**Films that contain nickel: calculated work function and density of states near the Fermi level**

The table below lists the work function and density of states near the Fermi level of 9 films that contain nickel. All values were calculated with PBEsol in CP2K 2026.2. These calculations were performed on structures relaxed in advance with r2SCAN.

| crystal | crystal structure | film | work function (eV) | DOS within 0.2 eV of the Fermi level (states/eV per atom) |
|---|---|---|---|---|
| LuNi2B2C(100) | I4/mmm | 3.4 Å | 4.5 | 0.587 |
| Mg4Ni3(001) | C2/m | 16.0 Å | 4.0 | 0.654 |
| NiMo2(101) | I4/mcm | 7.4 Å | 4.7 | 1.132 |
| TaNiB2(001) | Pnma | 4.1 Å | 5.1 | 0.578 |
| Al3NiPt(11-20) | P3m1 | 6.2 Å | 4.7 | 0.475 |
| Al4CoNiRu2(100) | I4/mmm | 6.2 Å | 5.1 | 0.833 |
| NiPdGe2(010) | Pmc2_1 | 12.0 Å | 4.3 | 0.488 |
| NbNi4P2(001) | P4_2/mnm | 8.8 Å | 4.8 | 0.790 |
| NiPdSi2(010) | Pmmn | 8.2 Å | 4.9 | 0.320 |

For these crystals, the density of states near the Fermi level was not a useful guide to the work function, as the two showed no clear relation.